Calculated shear modulus, lattice parameter a and elastic constant C13 for crystals of space group P312

Using UPET at the PET-OMat-S level, we calculated the shear modulus, lattice parameter a and elastic constant C13 of 11 crystals of space group P312. The values are listed below.

| crystal | shear modulus (GPa) | a (Å) | C13 (GPa) |
|---|---|---|---|
| VMoN2 | 224.6 | 4.8572 | 197 |
| Al10WMo | 100.8 | 4.8910 | 82 |
| TaMnAl10 | 71.6 | 4.8951 | 69 |
| NbAl10Mo | 90.2 | 4.9339 | 62 |
| TiMoN2 | 181.9 | 4.9574 | 200 |
| TiNbAl10 | 61.8 | 4.9808 | 62 |
| TiTaAl10 | 61.8 | 4.9827 | 62 |
| TaNbAl10 | 77.1 | 4.9830 | 65 |
| HfMoN2 | 150.0 | 5.1344 | 202 |
| ZrMoN2 | 132.6 | 5.1600 | 187 |
| CaSnPbCl6 | 10.9 | 7.2034 | 22 |

On the whole, the elastic constant C13 is higher where the shear modulus is higher. Compare VMoN2 with HfMoN2: VMoN2 has the higher shear modulus (224.6 GPa against 150.0 GPa) but the lower elastic constant C13 (197 GPa against 202 GPa). The 4 crystals that contain nitrogen have a mean shear modulus of 172.3 GPa, compared with 67.7 GPa for the others.